## Calculated minimum direct gaps of crystals that contain magnesium

Calculations with TPSS in VASP 6.6.1 yield the minimum direct gaps of 17 crystals that contain magnesium, which the table collects. Before these calculations, the structures were relaxed with PBEsol. The mean atomic mass requires no calculation of the crystal. It follows from the formula alone.

```
crystal	mean atomic mass (u)	minimum direct gap (eV)
MgCd5Te6 (P3m1)	113	1.18
Mg3Cd2O5 (I4/mmm)	38	2.25
MgCdSe2 (R-3m)	74	1.07
MgCdGeSnO6 (R3)	42	2.21
MgAl4GeN6 (Cm)	24	3.28
MgTiS3 (R-3)	34	1.22
Mg5Cd3S8 (P-42m)	45	2.62
MgZrAl4N6 (Cm)	26	3.59
CaMgC2O6 (R-3)	18	5.76
MgZn2O3 (Cm)	34	1.62
MgPbSeS (P3m1)	86	1.91
SrMg2Bi2 (P-3m1)	111	0.71
Sr2MgWO6 (Fm-3m)	48	3.06
MgCd5S6 (P3m1)	65	1.61
MgCd5Se6 (P3m1)	88	1.06
Mg2ZnO3 (P-3m1)	27	3.26
Mg2SiO4 (Pnma)	20	4.94
```

With 5.76 eV, CaMgC2O6 has the largest minimum direct gap of all, while the minimum direct gap of SrMg2Bi2, 0.71 eV, is the smallest in the table. A higher mean atomic mass is, for the most part, accompanied by a smaller minimum direct gap. Sr2MgWO6 and MgTiS3 depart from this pattern. The mean atomic mass is higher for Sr2MgWO6 (48 u) than for MgTiS3 (34 u), yet the minimum direct gap of Sr2MgWO6, at 3.06 eV, is larger than the 1.22 eV found for MgTiS3. Likewise, Mg5Cd3S8 has the higher mean atomic mass when compared with MgZn2O3 (45 u against 34 u), but the minimum direct gap of Mg5Cd3S8, 2.62 eV, is larger than that of MgZn2O3, 1.62 eV. Among the crystals, 7 contain oxygen. Their minimum direct gaps average 3.30 eV, those of the others 1.82 eV. The series MgCd5S6 1.61 eV, MgCd5Se6 1.06 eV, MgCd5Te6 1.18 eV replaces one element by the next one down its group, yet the minimum direct gap rises at some steps and falls at others.